The gap between filled and empty levels, distance to the site's neighbours and change in volume per atom given below for 11 point defects in crystals that contain chlorine come from calculations with LDA in VASP.

| crystal | crystal structure | defect | gap between filled and empty levels (eV) | mean distance to neighbours (Å) | change in volume (%) |
|---|---|---|---|---|---|
| CsCl | Cmmm | 25% S, −3% biaxial strain in the (110) plane | 0.000 | 3.626 | 0.1 |
| Cs2TeCl6 | Fm-3m | Mo-doped, cell of 36 atoms | 0.000 | 2.360 | −1.4 |
| CaClF | P4/nmm | 25% O, +0.75% biaxial strain in the (001) plane | 0.000 | 2.268 | −0.3 |
| K2BrCl | R-3m | 25% Se | 0.000 | 3.164 | 2.4 |
| RbKCl2 | P4/mmm | Ba-doped, cell of 32 atoms | 0.000 | 3.094 | 0.5 |
| BaCaCl2F2 | P4mm | 25% S | 0.025 | 3.310 | 1.0 |
| Cs4BrCl3 | Pmmm | Te-doped, cell of 32 atoms | 0.045 | 3.632 | 1.6 |
| CaLi6Cl8 | Fm-3m | Pb-doped, cell of 30 atoms | 0.255 | 2.979 | 11.4 |
| CuCl | Pa-3 | Br-doped, cell of 32 atoms | 0.478 | 2.419 | 1.1 |
| LiAgCl2 | I4_1/amd | K-doped, cell of 32 atoms | 1.478 | 2.804 | 2.7 |
| Li5Br2Cl3 | R-3m | I-doped, cell of 40 atoms | 4.452 | 2.734 | 1.9 |

Averaged over the 3 crystals that contain lithium, the gap between filled and empty levels is 2.062 eV, whereas the remaining crystals average 0.068 eV. On the whole, crystals with a larger gap between filled and empty levels also tend to have a larger change in volume per atom, although the trend is not without exceptions. BaCaCl2F2 with 25% S and K2BrCl with 25% Se go against this tendency: with a gap between filled and empty levels of 0.025 eV, BaCaCl2F2 with 25% S exceeds K2BrCl with 25% Se (0.000 eV) in this respect, yet its change in volume per atom, 1.0 %, is smaller than that of K2BrCl with 25% Se, 2.4 %.